Data: electron affinity, band gap and ionisation energy of 6 films that contain gallium, each value calculated in GPAW 26.7.0 with PBEsol. The geometries come from an earlier relaxation with HSE06.

| crystal | crystal structure | film | electron affinity (eV) | band gap (eV) | ionisation energy (eV) |
|---|---|---|---|---|---|
| TaGaO4(010) | P2/c | 11.2 Å | 4.5 | 3.004 | 7.5 |
| GaHO2(010) | Pnma | 7.4 Å | 4.1 | 2.594 | 6.7 |
| Al4GaAsP4(010) | Cm | 5.8 Å | 5.1 | 0.376 | 5.4 |
| Ga2In2Te5S(010) | Cm | 4.2 Å | 4.1 | 1.236 | 5.4 |
| GaCdSbSe(11-20) | R3m | 10.8 Å | 4.0 | 1.041 | 5.0 |
| ScGaN2(10-10) | R-3m | 3.6 Å | 3.5 | 0.925 | 4.4 |

The electron affinity and the ionisation energy tend to rise together. Compare Al4GaAsP4(010) with GaHO2(010): the electron affinity is 5.1 eV and 4.1 eV, so Al4GaAsP4(010) has the larger electron affinity. The ionisation energy of Al4GaAsP4(010) (5.4 eV) is nevertheless lower than that of GaHO2(010) (6.7 eV). In the table, Al4GaAsP4(010) has the largest electron affinity, at 5.1 eV, and ScGaN2(10-10) has the smallest electron affinity, at 3.5 eV.